## Table of formation energy, band gap and volume per atom for crystals of 5 elements

For 15 crystals of 5 elements, the formation energy, band gap and volume per atom were computed with WC using SIESTA, and the results are collected in the following table.

| crystal | structure | formation energy (eV/atom) | band gap (eV) | volume per atom (Å³) |
|---|---|---|---|---|
| Ga5InSb3As2P | Cm | -0.184 | 0.0 | 26.46 |
| Cu2HgGeTe2S2 | Fmm2 | -0.135 | 0.0 | 23.98 |
| TaNb3Ge4Sn2Sb2 | I4mm | -0.283 | 0.0 | 19.08 |
| AlGa2InAs2N2 | Pm | -0.347 | 0.0 | 17.75 |
| KMg2Zn2AsO3 | Amm2 | -1.397 | 0.7 | 16.87 |
| KMgZn3AsO3 | Amm2 | -1.164 | 0.6 | 16.66 |
| Li3AlGa2S5O | Cm | -1.251 | 1.5 | 15.13 |
| Al2Ga3InAs2N4 | Cm | -0.503 | 0.0 | 15.06 |
| AlGa2BAs2N2 | P3m1 | -0.335 | 0.0 | 14.70 |
| ZrHfCo4SiGe3 | Amm2 | -0.547 | 0.0 | 14.04 |
| Ba4ZrHf2TiO12 | P4/mmm | -3.504 | 2.3 | 14.03 |
| Sr4HfTiNb2O12 | I4/mmm | -3.286 | 0.0 | 12.93 |
| ScGaInBN4 | P2/m | -0.689 | 1.2 | 12.88 |
| BaSrCoNiO5 | Pmmm | -1.974 | 0.0 | 12.49 |
| ScAlGaBiO6 | R3 | -2.428 | 2.7 | 10.96 |

- In general, the formation energy is higher where the volume per atom is larger.
- Compare KMg2Zn2AsO3 and AlGa2BAs2N2: the volume per atom is larger for KMg2Zn2AsO3 (16.87 Å³ against 14.70 Å³), whereas the formation energy of KMg2Zn2AsO3 is lower (-1.397 eV/atom against -0.335 eV/atom). This does not follow the tendency.
- The volume per atom hardly distinguishes Sr4HfTiNb2O12 from ScGaInBN4, at 12.93 Å³ and 12.88 Å³, whereas their formation energies differ markedly, -3.286 eV/atom against -0.689 eV/atom.